**Calculated maximum zone-centre phonon frequency without LO shift, density and density of states near the Fermi level of crystals that contain gold**

Each row of the table belongs to one of 8 crystals that contain gold and gives maximum zone-centre phonon frequency without LO shift, density and density of states near the Fermi level, calculated with LDA in SIESTA 5.4.2. With LDA, volumes usually come out slightly smaller than measured, which makes the densities slightly too high.

```
crystal     structure  max. phonon at Γ, no LO shift (cm⁻¹)  density (g/cm³)  DOS within 0.2 eV of the Fermi level (states/eV per atom)
AgAuO2           R-3m                                 542.9             9.55                                                        0.5
Cu3Au      Cu3Au type                                 247.5            12.98                                                        0.3
Ag3Au2           R-3m                                 193.7            14.53                                                        0.3
Ag3Au      Cu3Au type                                 187.5            13.24                                                        0.3
RbAu5          P6/mmm                                 186.2            14.10                                                        0.2
AgAu2            Immm                                 158.8            16.75                                                        0.2
InAuSn2        P4/mmm                                 137.0            10.02                                                        0.4
CdAuSb   half-Heusler                                 134.1            10.49                                                        0.3
```

At the top of the range, AgAu2 reaches a density of 16.75 g/cm³. At the bottom stands AgAuO2 with 9.55 g/cm³. In most cases, the density is lower where the density of states near the Fermi level is higher. Compare Ag3Au2 with RbAu5: Ag3Au2 has the higher density of states near the Fermi level, 0.3 states/eV per atom against 0.2 states/eV per atom, and still its density (14.53 g/cm³) is higher than that of RbAu5 (14.10 g/cm³).